# Films with (010) faces: band gap and electron affinity

For 7 films with (010) faces, the band gap and electron affinity were calculated with PBE+D3(BJ) in CP2K and are given in the table. Relaxation of the structures was done first, with PBE.

```
crystal,crystal structure,film,band gap (eV),electron affinity (eV)
Mg2ZnO3(010),Immm,8.6 Å,2.343,2.76
Mg3ZnO4(010),C2/m,4.5 Å,0.470,3.74
Al3Ga2Sb5(010),Cm,8.8 Å,0.773,4.02
Ga2InSb3(010),Imm2,20.2 Å,0.250,4.19
Al3SbAsP(010),Imm2,8.2 Å,0.744,4.29
CdHg4TeSe4(010),Imm2,6.7 Å,0.639,4.52
SiO2(010),Cc,13.2 Å,1.492,5.06
```

Electron affinity ranges from 2.76 eV for Mg2ZnO3(010) to 5.06 eV for SiO2(010). In this table, electron affinity and band gap show no clear relation.